# Calculated electron affinity and minimum direct gap of films that contain calcium

Given below are electron affinity and minimum direct gap of 11 films that contain calcium, as calculated with PBE using GPAW.

| crystal | crystal structure | film | electron affinity (eV) | minimum direct gap (eV) |
|---|---|---|---|---|
| CaGa2Sb2(11-20) | R-3m | 8.7 Å | 3.70 | 0.245 |
| CaSnO3(001) | Pnma | 5.6 Å | 3.48 | 1.895 |
| SrCa2BiP(110) | P4/mmm | 9.2 Å | 3.37 | 0.652 |
| Ca4LiGaAs4(010) | Cm | 8.5 Å | 3.35 | 0.468 |
| Sr3Ca6BiAs2P3(110) | – | 9 Å, As at the surface | 3.22 | 0.393 |
| Ca3Pb2Br10(001) | – | 11 Å, Pb at the surface | 3.10 | 3.135 |
| CaMgH4(100) | P2_1/m | 5.8 Å | 2.88 | 3.242 |
| CaZrO3(100) | Pnma | 8.7 Å | 2.31 | 3.769 |
| CaLiAs(10-10) | P-62m | 12.4 Å | 2.13 | 0.825 |
| CaCN2(11-20) | R-3m | 9.3 Å | 1.58 | 3.075 |
| SrCa2F6(110) | Immm | 6.5 Å | 1.45 | 6.375 |

The electron affinity ranges from 1.45 eV for SrCa2F6(110) to 3.70 eV for CaGa2Sb2(11-20). Where the electron affinity is larger, the minimum direct gap is usually smaller. The trend is not followed by CaSnO3(001) and Sr3Ca6BiAs2P3(110). The electron affinity of CaSnO3(001) is larger (3.48 eV, against 3.22 eV for Sr3Ca6BiAs2P3(110)), while the minimum direct gap of CaSnO3(001), at 1.895 eV, is larger than the 0.393 eV of Sr3Ca6BiAs2P3(110).